# Calculated formation energy and mean nearest-neighbour distance for crystals of four elements

We calculate the formation energy and mean nearest-neighbour distance of 8 crystals of four elements with SevenNet-0, running SevenNet, and collect the results in this table. The mean atomic mass column needs only the formula of each crystal, not a calculation.

| crystal | structure | formation energy (eV/atom) | mean nearest-neighbour distance (Å) | mean atomic mass (u) |
|---|---|---|---|---|
| TiSnPb2S6 | Pmm2 | -0.6320 | 2.474 | 77 |
| TiCrCo2Sb2 | R3m | -0.3235 | 2.526 | 77 |
| TiTaPb2O6 | P4/mmm | -2.2434 | 2.153 | 74 |
| Nb2VRu3Si3 | Amm2 | -0.6390 | 2.503 | 69 |
| Al4NiAgRu2 | R-3m | -0.5290 | 2.511 | 60 |
| Sr3ZrHf2O9 | P-3m1 | -3.3406 | 2.246 | 57 |
| ZrGeSn2O8 | Pmm2 | -1.8994 | 2.011 | 44 |
| CaSiSnO5 | C2/c | -2.5402 | 1.811 | 33 |

A higher formation energy generally goes with a larger mean nearest-neighbour distance in this table. ZrGeSn2O8 breaks the pattern relative to Sr3ZrHf2O9. Its formation energy is higher (-1.8994 eV/atom against -3.3406 eV/atom), while its mean nearest-neighbour distance is smaller (2.011 Å against 2.246 Å). CaSiSnO5 shows the smallest mean nearest-neighbour distance (1.811 Å), while TiCrCo2Sb2 shows the largest (2.526 Å).